The band gap, density and mean nearest-neighbour distance of crystals that contain gallium

For 7 crystals that contain gallium, the table shows the band gap, density and mean nearest-neighbour distance. These were obtained from HSE06 calculations in VASP 6.6.1.

```
crystal            band gap (eV)  density (g/cm³)  mean nearest-neighbour distance (Å)
Ga2O3 (R-3c)                 4.6             6.44                                1.926
AlGaAg2O4 (P-6m2)            2.4             6.76                                1.996
Be2GaCuS4 (I-42m)            3.4             3.52                                2.169
Zn2GaAgS4 (I-42m)            2.7             4.36                                2.334
AlGa2InP4 (Amm2)             1.9             3.88                                2.386
Ga4Te2Se3S (Cm)              2.6             4.64                                2.417
GaCdSbSe (R3m)               0.9             5.49                                2.569
```

The mean nearest-neighbour distance of GaCdSbSe is 2.569 Å, the largest in the table. The mean nearest-neighbour distance of Ga2O3 is 1.926 Å, the smallest. As a tendency, the band gap is smaller in crystals whose mean nearest-neighbour distance is larger. This does not hold for every pair. Zn2GaAgS4 and AlGaAg2O4 go against this tendency. The mean nearest-neighbour distance of Zn2GaAgS4 is larger, 2.334 Å against 1.996 Å. Yet its band gap is larger, 2.7 eV against 2.4 eV.